Change in volume per atom, distance to the site's neighbours and density of states near the Fermi level were calculated for 6 selenium-doped crystals that contain tellurium with rVV10 in the unnamed code and are collected below.

| crystal | crystal structure | defect | change in volume (%) | mean distance to neighbours (Å) | DOS within 0.4 eV of the Fermi level (states/eV per atom) |
|---|---|---|---|---|---|
| ReWTeS3 | P2_1/m | Se-doped, cell of 24 atoms | 0.75 | 2.5707 | 0.41 |
| Zr3Te2 | I4/mmm | Se-doped, cell of 25 atoms | −1.00 | 2.8141 | 0.77 |
| Hf3Te2 | I4/mmm | Se-doped, cell of 25 atoms | −1.10 | 2.8089 | 0.64 |
| ZrWTe2S2 | P-6m2 | Se-doped, cell of 24 atoms | −1.14 | 2.5861 | 0.52 |
| In3Te4 | R-3m | Se-doped, cell of 28 atoms | −1.19 | 2.7692 | 0.32 |
| B2TeC | R3m | Se-doped, cell of 28 atoms | −1.45 | 2.0055 | 0.20 |

Of all entries, Se-doped Zr3Te2 has the highest density of states near the Fermi level and Se-doped B2TeC the lowest (0.77 states/eV per atom and 0.20 states/eV per atom). Where the density of states near the Fermi level is higher, the distance to the site's neighbours is mostly larger too. Se-doped ReWTeS3 and Se-doped In3Te4 go against the trend. Density of states near the Fermi level: 0.41 states/eV per atom and 0.32 states/eV per atom. Distance to the site's neighbours: 2.5707 Å and 2.7692 Å, so the distance to the site's neighbours of Se-doped ReWTeS3 is smaller.